# Ionisation energy, band gap and electron affinity of films that contain fluorine

The table below lists the ionisation energy, band gap and electron affinity of 8 films that contain fluorine, calculated with LAK in VASP. All calculations start from structures that had already been relaxed with PBEsol.

<table>
<tr><th>crystal</th><th>crystal structure</th><th>film</th><th>ionisation energy (eV)</th><th>band gap (eV)</th><th>electron affinity (eV)</th></tr>
<tr><td>Li2ZrF6(10-10)</td><td>P-31m</td><td>4.3 Å</td><td>9.3</td><td>7.546</td><td>1.707</td></tr>
<tr><td>CsHClF(010)</td><td>Ima2</td><td>6.9 Å</td><td>7.2</td><td>5.786</td><td>1.407</td></tr>
<tr><td>YOF(0001)</td><td>R-3m</td><td>18.8 Å</td><td>6.7</td><td>5.269</td><td>1.446</td></tr>
<tr><td>PbF2(010)</td><td>Pnma</td><td>3.9 Å</td><td>7.1</td><td>5.018</td><td>2.115</td></tr>
<tr><td>BaIF(100)</td><td>P4/nmm</td><td>13.8 Å</td><td>5.4</td><td>4.308</td><td>1.111</td></tr>
<tr><td>NaAsBrF5(001)</td><td>–</td><td>8 Å, Br at the surface</td><td>7.8</td><td>3.741</td><td>4.096</td></tr>
<tr><td>SnF2(111)</td><td>fluorite</td><td>16.7 Å</td><td>5.7</td><td>3.416</td><td>2.315</td></tr>
<tr><td>Ge4F(0001)</td><td>–</td><td>13 Å, H-capped, F at the surface</td><td>7.4</td><td>0.735</td><td>6.652</td></tr>
</table>

In general, where the electron affinity is larger, the band gap is smaller, with some exceptions. Li2ZrF6(10-10) does not fit this tendency. Its electron affinity is larger than that of BaIF(100) (1.707 eV against 1.111 eV), yet its band gap is larger (7.546 eV against 4.308 eV). Of all the crystals listed, Li2ZrF6(10-10) comes out with the largest band gap (7.546 eV), while Ge4F(0001) has the smallest (0.735 eV).